Below are 6 crystals of space group P4_2/mnm. For each one the table gives the elastic constant C33, maximum zone-centre phonon frequency without LO shift, bulk modulus and elastic constant C13, as calculated with SevenNet-l3i5 in SevenNet 0.13.0.

```
crystal	C33 (GPa)	max. phonon at Γ, no LO shift (cm⁻¹)	bulk modulus (GPa)	C13 (GPa)
Na3AgO3	82	545.32	39.0	32
Al3Co	123	426.61	115.2	95
LuPd4P2	141	335.47	128.1	110
CuBi2O6	249	527.60	120.7	102
LuCo4P2	287	364.10	192.7	162
Ta2CdO6	331	843.61	184.4	141
```

Of all entries, LuCo4P2 has the highest elastic constant C13 at 162 GPa, and Na3AgO3 has the lowest elastic constant C13 at 32 GPa. Ordering the table by bulk modulus gives precisely the same sequence as ordering it by elastic constant C13.